**Results for films with (100) faces: ionisation energy and band gap**

Scope: 13 films with (100) faces. Quantities: ionisation energy and band gap. All were calculated with PBE+D3(BJ) in GPAW. Structures were not relaxed in these runs. They had been relaxed earlier with PBE.

```
crystal,crystal structure,film,ionisation energy (eV),band gap (eV)
Al2O3(100),C2/m,11.6 Å,6.9,4.33
MgH2(100),rutile,13.5 Å,6.0,3.34
BAsO4(100),I-4,4.6 Å,6.4,2.77
ZnSiN2(100),Pna2_1,7.9 Å,5.6,2.01
Ga3In2P5(100),Imm2,4.0 Å,5.6,1.88
SnSiO4(100),P-42_1m,9.1 Å,7.4,1.87
Al3AsN2(100),Imm2,9.9 Å,5.1,1.33
SnO2(100),rutile,9.7 Å,7.8,1.32
Ga2SbP(100),Pmn2_1,8.3 Å,5.1,1.28
Ga2AsP(100),Pmn2_1,5.9 Å,5.4,1.02
NaBiS2(100),Fdd2,10.2 Å,4.9,1.02
BiSbSe3(100),Pnma,17.4 Å,5.1,0.95
BaCdSbF(100),P4/nmm,4.6 Å,3.7,0.72
```

The trend is positive. Crystals whose band gap is larger usually show a higher ionisation energy. MgH2(100) and SnO2(100) go against this. MgH2(100) has the larger band gap (3.34 eV against 1.32 eV), yet its ionisation energy is lower: 6.0 eV against 7.8 eV.